Point defects in crystals that contain vanadium: maximum atomic spin moment and maximum gap near the Fermi level

For 15 point defects in crystals that contain vanadium we ran HSE06 calculations in VASP 6.6.1. The table shows the resulting maximum atomic spin moment and maximum gap near the Fermi level. The crystal structures had been relaxed with r2SCAN before these calculations.

| crystal | crystal structure | defect | max. spin moment of an atom (μB) | max. gap near the Fermi level (eV) |
|---|---|---|---|---|
| LaVO4 | I4_1/amd | Ti-doped, cell of 36 atoms | 0.2 | 4.069 |
| YVO4 | I4_1/amd | Ge-doped, cell of 36 atoms | 0.2 | 3.804 |
| Sr3V2O8 | R-3m | Lu-doped, cell of 26 atoms | 1.0 | 3.703 |
| MgV2O6 | C2/m | Mg-on-V antisite, cell of 27 atoms | 0.4 | 3.388 |
| ScVO4 | I4_1/a | 25% Pb | 0.3 | 2.959 |
| BiVO4 | I4_1/a | Zr-doped, cell of 24 atoms | 0.9 | 2.604 |
| Li6VCl8 | Fm-3m | Cl vacancy (5-fold site), cell of 29 atoms | 2.9 | 2.255 |
| TaVO5 | Pnma | O vacancy (site 1 of 4), cell of 27 atoms | 1.6 | 1.799 |
| ZrVF6 | Fm-3m | Zr-on-V antisite, cell of 32 atoms | 2.7 | 1.666 |
| CsVBr3 | P6_3/mmc | V vacancy, cell of 29 atoms | 2.6 | 1.307 |
| TiVO3 | R3c | Mg-doped, cell of 40 atoms | 2.3 | 1.020 |
| MgVO2 | C2/m | V vacancy, cell of 31 atoms | 2.6 | 0.963 |
| LiVMnO4 | Cmcm | 12.5% N | 4.2 | 0.878 |
| VAg3Se3S | R3m | Cl-doped, cell of 32 atoms | 1.3 | 0.793 |
| LiV2O5 | Pnma | W-doped, cell of 32 atoms | 1.8 | 0.734 |

- If you compare pairs of crystals, the one with the larger maximum atomic spin moment mostly has the smaller maximum gap near the Fermi level.
- An example that breaks the pattern: the Cl vacancy in Li6VCl8 (maximum atomic spin moment 2.9 μB, maximum gap near the Fermi level 2.255 eV) and Cl-doped VAg3Se3S (maximum atomic spin moment 1.3 μB, maximum gap near the Fermi level 0.793 eV). Although the maximum atomic spin moment of the Cl vacancy in Li6VCl8 is larger, its maximum gap near the Fermi level is larger.
- Ti-doped LaVO4 comes out on top in maximum gap near the Fermi level, at 4.069 eV, while W-doped LiV2O5 sits at the bottom with 0.734 eV.